Crystals of two elements: density, Fermi velocity and volume per atom

The table lists the density, Fermi velocity and volume per atom of 9 crystals of two elements, calculated with revTPSS in VASP.

| crystal | density (g/cm³) | mean Fermi velocity (×10⁵ m/s) | volume per atom (Å³) |
|---|---|---|---|
| InSn (R-3m) | 7.493 | 13.46 | 25.876 |
| MgIn (P4/mmm) | 5.154 | 13.03 | 22.412 |
| AgSn (CsCl type) | 8.900 | 12.39 | 21.137 |
| MnAg3 (Cu3Au type) | 9.558 | 6.54 | 16.441 |
| ScRu (CsCl type) | 7.517 | 5.48 | 16.128 |
| ZnPt (NiAs type) | 13.434 | 5.48 | 16.098 |
| PtIr (CsCl type) | 21.672 | 3.68 | 14.838 |
| PtIr (Cmmm) | 21.713 | 5.73 | 14.810 |
| ZnAg (CsCl type) | 9.724 | 14.21 | 14.792 |

At 25.876 Å³, the volume per atom of InSn is the largest in the table. At 14.792 Å³, that of ZnAg is the smallest. In most cases, the crystals with the larger volume per atom have the lower density.

Exceptions exist. For PtIr (CsCl type), the volume per atom is 14.838 Å³ and the density 21.672 g/cm³, for ZnAg they are 14.792 Å³ and 9.724 g/cm³, so the volume per atom of PtIr (CsCl type) is larger while its density is higher. The higher density of PtIr (CsCl type) compared with ZnAg comes from its mean atomic mass, 193.7 u against 86.6 u. This more than offsets its larger volume per atom. Similar volume per atom does not mean similar density: PtIr (Cmmm) and ZnAg have 14.810 Å³ and 14.792 Å³, but 21.713 g/cm³ and 9.724 g/cm³.